**Maximum atomic spin moment and density of states near the Fermi level for a set of point defects in crystals that contain aluminium**

Here are calculated values for 12 point defects in crystals that contain aluminium, covering maximum atomic spin moment and density of states near the Fermi level, obtained with r2SCAN using the unnamed plane-wave code.

| crystal | crystal structure | defect | max. spin moment of an atom (μB) | DOS within 0.4 eV of the Fermi level (states/eV per atom) |
|---|---|---|---|---|
| Sc9Al3O2 | P-3m1 | 11.1% Co | 1.79 | 0.752 |
| AlFe3 | Fm-3m | Hg-doped, cell of 32 atoms | 2.71 | 0.746 |
| Al2Fe6C | P4/mmm | Mn-doped, cell of 36 atoms | 2.70 | 0.669 |
| MnAl | P4/mmm | Cd-doped, cell of 32 atoms | 3.06 | 0.547 |
| ScAl | R-3m | Fe-doped, +4.5% biaxial strain in the (111) plane, cell of 32 atoms | 2.69 | 0.525 |
| Al4CuRu | P4/nmm | Mn-doped, cell of 24 atoms | 3.35 | 0.434 |
| Mn3Al10 | P6_3/mmc | far pair of Ga dopants, cell of 26 atoms | 2.17 | 0.394 |
| Al3Cu2PtIr2 | Cmm2 | Mn-doped, cell of 32 atoms | 3.70 | 0.364 |
| AlFeCo2 | Heusler | Mn-doped, cell of 32 atoms | 3.35 | 0.297 |
| TaAl5Rh4 | P4/mmm | Co-doped, cell of 40 atoms | 2.15 | 0.287 |
| Al2NiCu | Cm | 11.1% Fe | 1.80 | 0.271 |
| TaAlCo2 | Heusler | V-doped, cell of 32 atoms | 1.17 | 0.229 |

There is no obvious connection between the density of states near the Fermi level and the maximum atomic spin moment across these crystals. Mn-doped Al3Cu2PtIr2 has the largest maximum atomic spin moment in the table at 3.70 μB, while V-doped TaAlCo2 has the smallest at 1.17 μB.